### Films that contain phosphorus and their calculated ionisation energy and minimum direct gap

The following table holds 12 films that contain phosphorus. For each of them the ionisation energy and minimum direct gap were calculated with PBE+D3, and the program used was SIESTA 5.4.2. Before these calculations, the structures were relaxed with a different method, PBE.

| crystal | crystal structure | film | ionisation energy (eV) | minimum direct gap (eV) |
|---|---|---|---|---|
| GaP(110) | zinc blende | 5.8 Å | 5.3 | 0.9 |
| Ga5As3P2(11-20) | R3m | 8.0 Å | 5.0 | 1.6 |
| Al2GaP3(100) | I-4m2 | 3.9 Å | 5.7 | 2.3 |
| GaIn2P3(100) | I-4m2 | 4.1 Å | 5.3 | 1.6 |
| AlIn4P5(100) | Imm2 | 6.2 Å | 5.3 | 1.0 |
| GaInAsP(11-20) | P3m1 | 6.2 Å | 5.3 | 1.5 |
| Al3As2P(11-20) | P3m1 | 8.0 Å | 5.3 | 1.4 |
| InBSbP(11-20) | P3m1 | 5.9 Å | 4.7 | 0.6 |
| AlInP2(11-20) | R3m | 4.0 Å | 5.7 | 2.2 |
| Al2AsP(11-20) | P3m1 | 7.9 Å | 5.6 | 1.9 |
| AlGa4P5(100) | I-4 | 13.1 Å | 4.5 | 1.4 |
| Al5As4P(11-20) | R3m | 8.0 Å | 5.3 | 1.5 |

- Crystals with a larger minimum direct gap mostly have a higher ionisation energy as well.
- Ga5As3P2(11-20) and GaP(110) go against the tendency. Although the minimum direct gap of Ga5As3P2(11-20) is larger (1.6 eV versus 0.9 eV), its ionisation energy is lower than that of GaP(110) (5.0 eV versus 5.3 eV).
- The minimum direct gap ranges from 0.6 eV for InBSbP(11-20) up to 2.3 eV for Al2GaP3(100).
- If we take the 7 crystals that contain aluminium, their minimum direct gap averages 1.7 eV. For the rest of the table the average is 1.2 eV.